For 8 crystals that contain rhenium, the density, volume per atom and net spin moment per atom were calculated with PBE in VASP 6.6.1. The values are given below. The column of mean atomic mass was obtained from the formula alone.

```
crystal      structure  density (g/cm³)  volume per atom (Å³)  net moment per atom (μB)  mean atomic mass (u)
BaSrReSnO6        P3m1              4.9                 21.02                     0.100                 62.59
BaSrMgReO6       F-43m              6.7                 13.19                     0.097                 53.15
MnIn2Ni4Re      P4/mmm             10.4                 14.13                     0.592                 88.19
ZnRePb2O6        Fm-3m              9.6                 13.16                     0.062                 76.20
K2ReCl2F4       P4/mmm              3.4                 22.37                     0.390                 45.70
MnIn4Ni8Re3      Pm-3m             11.3                 14.13                     0.442                 96.40
InNi2Re        Heusler             12.3                 14.14                     0.392                104.60
YbMnReSb2         P3m1              9.5                 23.07                     0.470                131.54
```

The density and the mean atomic mass tend to increase together. An exception is MnIn2Ni4Re: its density is higher than that of YbMnReSb2 (10.4 g/cm³ against 9.5 g/cm³), yet its mean atomic mass is lower (88.19 u against 131.54 u).

Although the atoms of YbMnReSb2 are heavier on average than those of MnIn2Ni4Re, its density is lower. The volume per atom is 23.07 Å³ for YbMnReSb2 and 14.13 Å³ for MnIn2Ni4Re, and since density is mean atomic mass over volume per atom, the larger volume explains the result. ZnRePb2O6 (density 9.6 g/cm³, mean atomic mass 76.20 u) and YbMnReSb2 (density 9.5 g/cm³, mean atomic mass 131.54 u) match in the one property but not in the other. The 3 crystals that contain indium have a mean density of 11.3 g/cm³, the others one of 6.8 g/cm³.